This table summarises the work function and mean nearest-neighbour distance of 10 films that contain tungsten. The values are not measured but were calculated with PBEsol in VASP 6.6.1.

| crystal | crystal structure | film | work function (eV) | mean nearest-neighbour distance (Å) |
|---|---|---|---|---|
| Ta2W7(001) | – | 14 Å, Ta at the surface | 4.17 | 2.720 |
| W2Mo(010) | Fmmm | 11.1 Å | 4.77 | 2.667 |
| TiAlW(001) | Fmm2 | 7.0 Å | 4.54 | 2.646 |
| TaWMoSi6(001) | – | 10 Å, Ta at the surface | 4.92 | 2.589 |
| TaWSi4(100) | Cmmm | 6.9 Å | 4.32 | 2.567 |
| WMo3(100) | C2/m | 4.4 Å | 4.52 | 2.552 |
| FeCo2WP2(100) | Pmn2_1 | 7.2 Å | 4.87 | 2.229 |
| HfWN2(11-20) | P-6m2 | 8.8 Å | 4.27 | 2.112 |
| HfWO4(100) | Cmmm | 6.8 Å | 4.47 | 1.942 |
| WSiC2(11-20) | P6_3mc | 4.6 Å | 4.68 | 1.874 |

Of the crystals listed, Ta2W7(001) has the largest mean nearest-neighbour distance, at 2.720 Å, and WSiC2(11-20) the smallest mean nearest-neighbour distance, at 1.874 Å. The table offers no clear connection between the work function of a crystal and its mean nearest-neighbour distance.